**Crystals that contain iron and their calculated Poisson's ratio, transverse speed of sound, formation energy and Young's modulus**

We list 18 crystals that contain iron in the table below. Each row shows the Poisson's ratio, transverse speed of sound, formation energy and Young's modulus of one crystal. These values were computed with MACE-MPA-0 in MACE 0.3.16.

| crystal | structure | Poisson's ratio | transverse speed of sound (km/s) | formation energy (eV/atom) | Young's modulus (GPa) |
|---|---|---|---|---|---|
| SmFeNiSn2 | I-4m2 | 0.423 | 1.2 | -0.288 | 35.60 |
| Fe4PdRu | Cmmm | 0.376 | 2.3 | 0.119 | 136.71 |
| TaFe2 | cubic Laves | 0.359 | 2.2 | -0.213 | 166.96 |
| ZnFe6Ge | P2/m | 0.358 | 2.4 | 0.068 | 126.11 |
| Ti2FeMo | P2/m | 0.344 | 3.0 | -0.080 | 172.00 |
| Fe2CoNi | Pmm2 | 0.342 | 2.6 | 0.026 | 153.89 |
| FeNi8Pt7 | Fmmm | 0.328 | 2.4 | -0.107 | 229.29 |
| Fe3CoNiPd | Amm2 | 0.324 | 2.7 | 0.004 | 167.77 |
| MnFePd5Pt | Pmmm | 0.314 | 2.5 | -0.202 | 188.61 |
| MnFeNi3Pt3 | P-4m2 | 0.310 | 2.6 | -0.251 | 240.27 |
| FeNi2Pt | P4mm | 0.309 | 2.8 | -0.082 | 241.86 |
| FeCo4 | I4/mmm | 0.307 | 2.9 | 0.029 | 185.44 |
| MnFe2Ni7Pd2 | Pmm2 | 0.292 | 3.1 | -0.081 | 231.20 |
| MnFeNi5Pt | Immm | 0.292 | 3.1 | -0.156 | 253.14 |
| FeCo3Ni6Ru2 | Cm | 0.290 | 3.2 | 0.079 | 254.27 |
| Fe3NiB2 | Fmm2 | 0.260 | 4.1 | -0.263 | 322.51 |
| Ga4Fe | Im-3m | 0.220 | 3.1 | -0.222 | 155.18 |
| Mn5Fe3Co4 | Pmmm | 0.194 | 3.2 | 0.034 | 203.18 |

- The transverse speed of sound ranges from 1.2 km/s for SmFeNiSn2 to 4.1 km/s for Fe3NiB2.
- Crystals with a higher transverse speed of sound mostly have a lower Poisson's ratio.
- Compare Ti2FeMo with MnFeNi3Pt3. The transverse speed of sound is higher for Ti2FeMo (3.0 km/s against 2.6 km/s). The Poisson's ratio is higher for Ti2FeMo (0.344 against 0.310). This runs against the tendency.